# Calculated band gaps of crystals that contain arsenic

This table lists the band gaps of 11 crystals that contain arsenic, calculated with LDA in FLEUR. The structures used here come from an earlier relaxation with r2SCAN. The mean atomic mass column comes straight from the chemical formula, not from the calculations.

```
crystal                band gap (eV)  mean atomic mass (u)
Al4AsP3 (Amm2)                  1.23                  34.5
Al2AsP (P-4m2)                  1.14                  40.0
Li6SbAs (P4/nmm)                0.88                  29.8
AlInAsP (Pmm2)                  0.87                  61.9
AlCdAsSe (R3m)                  0.83                  73.3
LiZnAs (half-Heusler)           0.49                  49.1
In2CuAsSe2 (I-4m2)              0.00                  87.7
Ga3SbAs2 (I-4m2)                0.00                  80.1
Rb5Cd2As3 (I4/mmm)              0.00                  87.7
Nb4AsP3 (Pmm2)                  0.00                  67.4
Hf3As4 (I-43d)                  0.00                 119.3
```

There is a general tendency here: the mean atomic mass is mostly lower where the band gap is larger. Al4AsP3 and Li6SbAs go against the trend. With 1.23 eV against 0.88 eV, Al4AsP3 has the larger band gap, yet its mean atomic mass of 34.5 u is higher than the 29.8 u of Li6SbAs. The 4 crystals that contain aluminium have a mean band gap of 1.02 eV, the others one of 0.20 eV. These calculations don't settle whether all of the crystals can be made, and some have so far appeared only on paper.